Below are 14 crystals that contain barium, each with its mean nearest-neighbour distance, minimum direct gap and density as calculated with r2SCAN in VASP.

```
crystal                mean nearest-neighbour distance (Å)  minimum direct gap (eV)  density (g/cm³)
Ba2ScNbO6 (Fm-3m)                                    2.195                    3.217            6.027
Ba3In2O6 (I4/mmm)                                    2.255                    1.929            6.391
BaCaF4 (R-3m)                                        2.423                    7.208            4.186
BaMg2Sb2 (I4/mmm)                                    3.056                    1.011            4.605
BaZrAl2O6 (I-42m)                                    2.017                    3.404            5.861
BaSrScSbO6 (R3)                                      2.151                    4.343            5.975
BaWO4 (Cmcm)                                         2.018                    2.490            7.494
Ba3SnS4 (Pm-3m)                                      3.162                    1.202            4.327
BaGa2Te4 (Cccm)                                      2.774                    0.984            5.180
Ba3TiSn2O9 (P4/mmm)                                  2.192                    2.401            6.800
BaSrZnP2 (Cmc2_1)                                    2.744                    1.089            4.339
BaSrGe (half-Heusler)                                3.405                    0.357            4.066
BaHfSb2O8 (P-3m1)                                    1.965                    3.150            5.342
Ba3CaBr8 (Pm-3m)                                     3.209                    4.364            4.157
```

Crystals with a higher density mostly have a smaller mean nearest-neighbour distance. Ba3In2O6 and BaHfSb2O8 go against this. Ba3In2O6 has the higher density, 6.391 g/cm³ to 5.342 g/cm³, while its mean nearest-neighbour distance of 2.255 Å is larger than the 1.965 Å of BaHfSb2O8. The 7 crystals that contain oxygen have a mean density of 6.270 g/cm³. The others average 4.409 g/cm³. BaCaF4 and Ba3CaBr8 have nearly the same density, 4.186 g/cm³ and 4.157 g/cm³, but clearly different mean nearest-neighbour distances: 2.423 Å against 3.209 Å.